## Calculated estimated Vickers hardness, formation energy and elastic constant C44 for crystals of space group P3m1

This page collects 8 crystals of space group P3m1 together with their estimated Vickers hardness, formation energy and elastic constant C44, which we calculated with PBEsol using the unnamed code.

| crystal | estimated Vickers hardness (GPa) | formation energy (eV/atom) | C44 (GPa) |
|---|---|---|---|
| GaB2SbAs2 | 10.5 | 0.1323 | 59 |
| Ga6AsPN4 | 10.0 | -0.2507 | 54 |
| AlIn5N6 | 8.7 | -0.1805 | 51 |
| Ga2BSbAs2 | 7.9 | -0.0462 | 45 |
| AlGa5As2P4 | 7.0 | -0.2378 | 40 |
| Ga6SbAs5 | 5.8 | -0.2629 | 35 |
| Al3Ga2InP6 | 6.5 | -0.4377 | 35 |
| Al5InP6 | 6.2 | -0.4993 | 34 |

GaB2SbAs2 shows the highest formation energy in this set, 0.1323 eV/atom, and Al5InP6 the lowest, -0.4993 eV/atom. On the whole, the elastic constant C44 follows the formation energy: where the formation energy is higher, the elastic constant C44 tends to be higher too. One exception to this is Ga2BSbAs2, which has a higher formation energy than Ga6AsPN4 (-0.0462 eV/atom against -0.2507 eV/atom), yet its elastic constant C44 of 45 GPa is lower than the 54 GPa of Ga6AsPN4.